**Table of minimum optical phonon frequency and elastic constant C12: crystals that contain carbon**

For 10 crystals that contain carbon, SevenNet calculations at the SevenNet-0 level give the minimum optical phonon frequency and elastic constant C12 shown below.

```
crystal             min. optical phonon at Γ (cm⁻¹)  C12 (GPa)
HfTaC (R3m)                                   122.4     149.89
Nb6CN2 (P312)                                 117.5     216.93
Nb2Cr2CN (P4mm)                                98.9     273.06
Zr2HfCN2 (P-3m1)                               88.6     171.62
HfTaVC2 (R3m)                                  84.7     166.28
TaNb3C4 (Pm-3m)                                77.3     151.87
Mn6GeSnC2 (P4/mmm)                             54.2     172.25
Si5Ge2SnC4 (P3m1)                              47.5      78.77
Si3SnC4 (R3m)                                  41.6      45.79
La6ZnInC2 (P4/mmm)                            -43.1      33.30
```

Crystals with a higher elastic constant C12 mostly have a higher minimum optical phonon frequency as well. Against this tendency, the elastic constant C12 of Mn6GeSnC2 exceeds that of HfTaC (172.25 GPa against 149.89 GPa), while its minimum optical phonon frequency is lower: 54.2 cm⁻¹ against 122.4 cm⁻¹.

Any negative value in the table is an imaginary frequency, which shows that the structure is not stable in this form.